Calculated distance to the site's neighbours and substitution energy of germanium-doped crystals

Here we list 12 germanium-doped crystals together with their distance to the site's neighbours and substitution energy. The values are results of PBE calculations that we run in VASP 6.6.1.

```
crystal	crystal structure	defect	mean distance to neighbours (Å)	substitution energy (eV)
Bi2Sb2Te3S3	–	Ge-doped, sheet, cell of 20 atoms	2.9665	0.6
Li2AgSb	Cmcm	Ge-doped, cell of 32 atoms	2.8668	1.1
RuSi	P2_13	Ge-doped, cell of 32 atoms	2.7570	0.8
Al2AsP	P3m1	Ge-doped, cell of 36 atoms	2.5015	1.8
B2TeS2	I4_1md	Ge-doped, cell of 30 atoms	2.4654	1.2
CuSi2P3	P3m1	Ge-doped, cell of 24 atoms	2.3752	-0.2
RuBiO3	R3c	Ge-doped, cell of 30 atoms	2.2636	0.3
Sc2AlGaO6	R3	Ge-doped, cell of 40 atoms	2.0991	2.3
GaB2P3	I-4m2	Ge-doped, cell of 30 atoms	2.0922	1.2
BP	zinc blende	Ge-doped, cell of 54 atoms	2.0587	2.3
Al2GaN3	Cm	Ge-doped, cell of 36 atoms	1.9863	2.7
MgSiO3	Imm2	Ge-doped, cell of 30 atoms	1.9028	3.0
```

For distance to the site's neighbours, the values run between 1.9028 Å for Ge-doped MgSiO3 and 2.9665 Å for Ge-doped Bi2Sb2Te3S3. The table shows a tendency for distance to the site's neighbours to fall where substitution energy rises. One departure is seen for Ge-doped Li2AgSb, whose substitution energy of 1.1 eV is higher than the -0.2 eV of Ge-doped CuSi2P3, while its distance to the site's neighbours of 2.8668 Å is larger than the 2.3752 Å of Ge-doped CuSi2P3. Each defect is neutral, and its energy counts atoms exchanged with the pure elements.